Results for crystals of space group C2/m: degree of spin polarisation near the Fermi level and formation energy

This table covers 7 crystals of space group C2/m. For each it gives degree of spin polarisation near the Fermi level and formation energy, as calculated with PBEsol using the unnamed code.

| crystal | degree of spin polarisation (%) | formation energy (eV/atom) |
|---|---|---|
| Co5Si3Ge2 | 2 | -0.3484 |
| ZrTi2VN4 | 2 | -1.6926 |
| Co6Ru | 26 | 0.1026 |
| CoPd2Rh | 32 | 0.1172 |
| Ni7Pt | 75 | -0.0233 |
| NiPd | 77 | 0.0392 |
| Li2VGaO4 | 100 | -2.1365 |

Knowing the formation energy of a crystal here says little about its degree of spin polarisation near the Fermi level.